Calculated change in volume per atom and distance to the site's neighbours of point defects in crystals that contain oxygen

This exercise uses calculated data for 10 point defects in crystals that contain oxygen. The table gives change in volume per atom and distance to the site's neighbours, obtained with rVV10 in the unnamed plane-wave code.

```
crystal,crystal structure,defect,change in volume (%),mean distance to neighbours (Å)
CrO3,Ama2,4.17% N,-0.553,1.63
BiSbAs2O8,Pm,"Si-doped, cell of 36 atoms",-1.921,1.65
MoO3,Pnma,12.5% Zr,-2.772,2.09
PbO,P6_3mc,"Sb-doped, cell of 32 atoms",-1.042,2.12
CuSnO2,P4mm,"Sb-doped, cell of 32 atoms",2.380,2.15
FeClO,P2/c,"S-doped, cell of 36 atoms",-1.087,2.16
ZrHfO4,P-4m2,12.5% Y,0.991,2.26
HgO,Pnma,"Bi-doped, cell of 32 atoms",-0.415,2.33
SrBi2O4,C2/m,12.5% S,11.736,2.54
Bi2S2O,P4/nmm,25% Te,9.389,3.11
```

The distance to the site's neighbours and the change in volume per atom go roughly hand in hand here. A larger distance to the site's neighbours generally comes with a larger change in volume per atom. An example against the trend is MoO3 with 12.5% Zr compared with CrO3 with 4.17% N. With 2.09 Å against 1.63 Å, MoO3 with 12.5% Zr has the larger distance to the site's neighbours. Its change in volume per atom, however, is smaller: -2.772 % against -0.553 %. The largest distance to the site's neighbours in the table belongs to Bi2S2O with 25% Te, at 3.11 Å. The smallest belongs to CrO3 with 4.17% N, at 1.63 Å.